On the distance to the site's neighbours and change in volume per atom of point defects in crystals that contain antimony

This table collects calculated values of distance to the site's neighbours and change in volume per atom for 7 point defects in crystals that contain antimony. The calculations used rev-vdW-DF2 as implemented in CP2K 2026.2.

```json
[
  {"crystal": "LiSn2SbO6", "crystal structure": "R3", "defect": "Nb-doped, cell of 30 atoms", "mean distance to neighbours (Å)": 2.039, "change in volume (%)": 1.19},
  {"crystal": "Al2Ga2Sb2AsP", "crystal structure": "Pm", "defect": "25% Si", "mean distance to neighbours (Å)": 2.572, "change in volume (%)": 0.01},
  {"crystal": "Ga2In3Sb5", "crystal structure": "Cm", "defect": "Si-doped, cell of 30 atoms", "mean distance to neighbours (Å)": 2.683, "change in volume (%)": 0.36},
  {"crystal": "LiSbS2", "crystal structure": "C2/c", "defect": "25% Sn, +0.5% biaxial strain in the (100) plane", "mean distance to neighbours (Å)": 2.761, "change in volume (%)": -0.62},
  {"crystal": "In4Sb3As", "crystal structure": "P-43m", "defect": "12.5% Sn", "mean distance to neighbours (Å)": 2.878, "change in volume (%)": 1.66},
  {"crystal": "Ge2Sb2Te5", "crystal structure": "P-3m1", "defect": "Y-doped, cell of 36 atoms", "mean distance to neighbours (Å)": 3.083, "change in volume (%)": 0.39},
  {"crystal": "Ca3Ag3SbAs2", "crystal structure": "P-62m", "defect": "Zn-doped, cell of 54 atoms", "mean distance to neighbours (Å)": 3.195, "change in volume (%)": 0.12}
]
```

At 1.66 %, the change in volume per atom of In4Sb3As with 12.5% Sn is the largest in the table. At the other end stands LiSbS2 with 25% Sn, with -0.62 %. Within this set, knowing the change in volume per atom of a crystal says little about its distance to the site's neighbours.